For 11 crystals of two elements, we collect here the bulk modulus and density of states near the Fermi level as obtained from optB86b-vdW calculations carried out in VASP.

| crystal | bulk modulus (GPa) | DOS within 0.2 eV of the Fermi level (states/eV per atom) |
|---|---|---|
| Rh2Sb (antifluorite) | 170.7 | 0.43 |
| Al2Ni (antifluorite) | 115.2 | 0.43 |
| TaGe (rock salt) | 157.6 | 0.62 |
| InN (rock salt) | 168.8 | 0.01 |
| SnSb (rock salt) | 54.7 | 0.48 |
| ZrGe (rock salt) | 114.7 | 0.25 |
| SnP (rock salt) | 78.1 | 0.34 |
| LiAl (Fd-3m) | 48.2 | 0.17 |
| Rh2As (antifluorite) | 204.4 | 0.36 |
| ScIn3 (Cu3Au type) | 61.1 | 0.52 |
| ScN (rock salt) | 209.7 | 0.02 |

The density of states near the Fermi level ranges from 0.01 states/eV per atom for InN to 0.62 states/eV per atom for TaGe. The density of states near the Fermi level does not follow the bulk modulus in any recognizable way across these crystals. A similar bulk modulus does not guarantee a similar density of states near the Fermi level. For Rh2Sb and InN, the bulk moduli are 170.7 GPa and 168.8 GPa, while the densities of states near the Fermi level are 0.43 states/eV per atom and 0.01 states/eV per atom.